## A table of calculated work function and surface energy for films with (100) faces

We calculated the work function and surface energy of 15 films with (100) faces with PBEsol, using GPAW 26.7.0, and collected the results in the table below.

```
crystal,crystal structure,film,work function (eV),surface energy (J/m²)
Ba3Ge2(100),P4_32_12,9.4 Å,2.30,0.601
ZrGe(100),Pnma,10.5 Å,2.82,2.279
TiNiGe(100),Pnma,12.4 Å,2.99,2.551
HfH2(100),I4/mmm,6.9 Å,3.25,2.112
TiCd(100),P4/nmm,4.3 Å,3.89,1.614
NbW(100),Cmmm,6.4 Å,3.96,3.775
AlGa(100),C2/m,18.9 Å,4.16,0.730
Fe2Ni3(100),C2/m,7.1 Å,4.43,2.746
In2Ni3Au(100),I4mm,3.9 Å,4.59,1.313
VNiPt(100),Imm2,5.3 Å,4.73,2.783
TiCoSi(100),Pnma,9.1 Å,4.89,2.949
CoNiB2(100),P2_1/m,7.4 Å,5.25,2.916
FeB2(100),Pnma,9.6 Å,5.35,3.137
NbVS4(100),Cmmm,4.1 Å,5.42,0.887
NbFeO4(100),Cmmm,13.0 Å,5.85,1.016
```

The values gave no indication of a clear link between the work function and the surface energy. For the 3 crystals that contain germanium, the mean work function came to 2.70 eV. For the remaining crystals it came to 4.65 eV.